**Outward shift of the neighbours, defect formation energy, maximum shift of a host atom and density of states near the Fermi level across point defects in crystals that contain selenium**

Using the unnamed code with PBE+D3(BJ), the outward shift of the neighbours, defect formation energy, maximum shift of a host atom and density of states near the Fermi level were calculated for 9 point defects in crystals that contain selenium, and the results are collected below.

```
crystal     crystal structure                                               defect  mean outward shift of neighbours (Å)  defect formation energy (eV)  max. shift of a host atom (Å)  DOS within 0.4 eV of the Fermi level (states/eV per atom)
GeSeS                    P2/m                         Se vacancy, cell of 23 atoms                                 0.247                         0.778                            0.3                                                      0.239
Ta2PdSe3S3                 Cm  Ta vacancy (next to 4 S and 3 Se), cell of 26 atoms                                -0.124                         5.894                            1.5                                                      0.242
Hf2Te2SeS                  Cm           Se vacancy (site 1 of 2), cell of 23 atoms                                -0.007                         3.979                            0.1                                                      0.355
Nb2W2Se7S                P3m1           Nb vacancy (site 1 of 2), cell of 47 atoms                                 0.000                         4.177                            0.1                                                      0.323
TaMoSe2S2               P-6m2                  Se-on-Mo antisite, cell of 24 atoms                                 0.110                         4.772                            0.2                                                      0.519
Pd2Te2SeS                P3m1          Pd vacancy (next to 6 Te), cell of 35 atoms                                -0.125                         1.668                            0.4                                                      0.476
Pt5Se8S2                P-3m1    Pt-on-Se antisite (site 2 of 4), cell of 45 atoms                                -0.048                         0.907                            0.2                                                      0.222
TaWSe3S                  P3m1                         Ta vacancy, cell of 23 atoms                                 0.033                         4.529                            0.1                                                      0.298
TiSe2               CdI2 type                         Se vacancy, cell of 26 atoms                                 0.284                         0.721                            0.3                                                      0.410
```

Of all entries, the density of states near the Fermi level is highest for the Se-on-Mo antisite in TaMoSe2S2, at 0.519 states/eV per atom, and lowest for the Pt-on-Se antisite in Pt5Se8S2, at 0.222 states/eV per atom. No clear relation between defect formation energy and density of states near the Fermi level is evident in this table. The defect energies refer to neutral defects and to atoms exchanged with the pure elements.